For each of 9 crystals of space group R3m, the table gives the density, effective hole mass and mean nearest-neighbour distance as calculated with r2SCAN in VASP 6.6.1.

```
crystal     density (g/cm³)  hole mass (mₑ)  mean nearest-neighbour distance (Å)
LuGaO3                  7.6            1.78                                2.076
CaZrHfPbO6              7.2            1.62                                2.103
Zn5Se2S3                4.6            0.42                                2.362
AlGa6As5P2              4.7            0.19                                2.412
AlGaIn3P5               4.2            0.23                                2.436
Al3Ga2As5               4.3            0.21                                2.455
Al5Sb3As2               4.0            0.23                                2.547
MgCdTe2                 4.7            0.32                                2.808
TlGeI3                  5.0            0.19                                2.891
```

For the 4 members that contain aluminium, the mean effective hole mass is 0.21 mₑ. For all other members it is 0.87 mₑ. A larger mean nearest-neighbour distance mostly goes with a smaller effective hole mass in these crystals. The trend does not hold for MgCdTe2 relative to AlGa6As5P2: mean nearest-neighbour distance 2.808 Å against 2.412 Å, effective hole mass 0.32 mₑ against 0.19 mₑ. The crystal with the larger mean nearest-neighbour distance thus has the larger effective hole mass.